## Tabulated density, minimum direct gap and effective electron mass for crystals that contain silver

The density, minimum direct gap and effective electron mass of 11 crystals that contain silver were calculated with r2SCAN by means of GPAW. The values are reported in the table below. The mean atomic mass is included for comparison. It is obtained from the formula rather than from the calculations.

```
crystal        structure  mean atomic mass (u)  density (g/cm³)  minimum direct gap (eV)  electron mass (mₑ)
K5AgSe3            P-62m                  60.0              2.7                     1.52                 0.3
K2InAgF6           Fm-3m                  41.5              4.0                     2.06                 0.5
AlGaAg2S4            I-4                  55.1              4.3                     1.99                 0.2
NaAgBrCl             R3m                  61.6              4.3                     2.95                 0.3
LiAgS       half-Heusler                  49.0              4.6                     0.68                 0.1
ZnAg2GeS4          I-42m                  60.2              4.7                     0.98                 0.2
Cs2AgBiBr6         Fm-3m                 106.2              4.8                     2.68                 0.3
Ag2SnBr6           Fm-3m                  90.4              5.0                     1.18                 0.5
Cs2InAgF6          Fm-3m                  60.2              5.4                     2.67                 0.4
BaAg2S2           I4/mmm                  83.4              6.0                     1.43                 0.2
InAgO2              R-3m                  63.7              7.2                     1.50                 0.3
```

At one end of the range lies InAgO2, with a density of 7.2 g/cm³, and at the other end lies K5AgSe3, with a density of 2.7 g/cm³. As a rule, though not without exceptions, the crystals with the higher mean atomic masses are also those with the higher densities.

An exception is provided by Cs2AgBiBr6 and InAgO2. The mean atomic mass is higher for Cs2AgBiBr6, at 106.2 u compared with 63.7 u, yet the density of Cs2AgBiBr6 is lower, at 4.8 g/cm³ compared with 7.2 g/cm³. The atoms of Cs2AgBiBr6 occupy more volume than those of InAgO2, with 36.569 Å³ per atom compared with 14.762 Å³. This is sufficient to make Cs2AgBiBr6 the less dense of the two, even though its atoms are heavier. A nearly equal mean atomic mass is found for K5AgSe3 (60.0 u) and Cs2InAgF6 (60.2 u), whereas the density is 2.7 g/cm³ for the former and 5.4 g/cm³ for the latter.